Results for crystals of space group Cmmm: minimum optical phonon frequency, maximum zone-centre phonon frequency without LO shift and mean nearest-neighbour distance

This section reports minimum optical phonon frequency, maximum zone-centre phonon frequency without LO shift and mean nearest-neighbour distance of 14 crystals of space group Cmmm, computed with PET-OMat-S in UPET 0.3.1.

```
crystal      min. optical phonon at Γ (cm⁻¹)  max. phonon at Γ, no LO shift (cm⁻¹)  mean nearest-neighbour distance (Å)
TaNb2Ru9                                  73                                 196.1                                 2.76
NbAlSe2O2                                 35                                 581.4                                 2.14
VPbO4                                     93                                 681.6                                 1.99
Si3GeO8                                  185                                 872.7                                 1.79
TiFe3Co2                                 128                                 287.6                                 2.47
Al8CoNi5Cu2                               68                                 352.7                                 2.50
Ti2AlGa                                  129                                 319.5                                 2.81
ZrHf7Si8                                 -46                                 342.2                                 2.71
YInN2                                     98                                 527.4                                 2.37
TaW4Mo3                                   47                                 233.4                                 2.74
InMoO4                                   101                                 736.3                                 2.00
Ir3RuSi8                                  66                                 366.0                                 2.46
NbAl3                                    117                                 357.2                                 2.73
Al4NiCu                                 -115                                 366.1                                 2.47
```

Si3GeO8 has the highest minimum optical phonon frequency in this set (185 cm⁻¹). The lowest value is that of Al4NiCu (-115 cm⁻¹). No clear dependence of the maximum zone-centre phonon frequency without LO shift on the minimum optical phonon frequency can be read from the table.

Where the table lists a negative phonon frequency, that frequency is imaginary, and the corresponding structure is not stable in this form.